## Calculated minimum direct gaps of crystals of space group I4_1/amd

GPAW was used with PBE0@PBE to calculate the minimum direct gaps of the 14 crystals of space group I4_1/amd tabulated below. Before these calculations, all geometries had been optimised using PBE. The mean atomic mass is not a calculated result. It follows directly from the chemical formula.

| crystal | mean atomic mass (u) | minimum direct gap (eV) |
|---|---|---|
| ZrSnO4 | 45.7 | 4.901 |
| TlReS4 | 86.5 | 2.528 |
| MgZnO2 | 30.4 | 5.060 |
| SiO2 | 20.0 | 9.322 |
| CsReS4 | 74.6 | 2.695 |
| HfSnO4 | 60.2 | 4.838 |
| ZrSiO4 | 30.6 | 7.797 |
| YAsO4 | 38.0 | 6.404 |
| NbBO4 | 28.0 | 5.435 |
| NaReS4 | 56.2 | 1.812 |
| ZrO2 | 41.1 | 6.792 |
| SnO2 | 50.2 | 4.034 |
| HfSiO4 | 45.1 | 8.414 |
| NaLuO2 | 57.5 | 6.637 |

Sorting the table by minimum direct gap shows that the mean atomic mass is mostly lower where the minimum direct gap is larger, though not in every case. HfSiO4 and NbBO4 go against this tendency. The minimum direct gap of HfSiO4 is larger (8.414 eV compared with 5.435 eV), but its mean atomic mass, at 45.1 u, is higher than the 28.0 u of NbBO4. The values of minimum direct gap span from 1.812 eV (NaReS4) up to 9.322 eV (SiO2).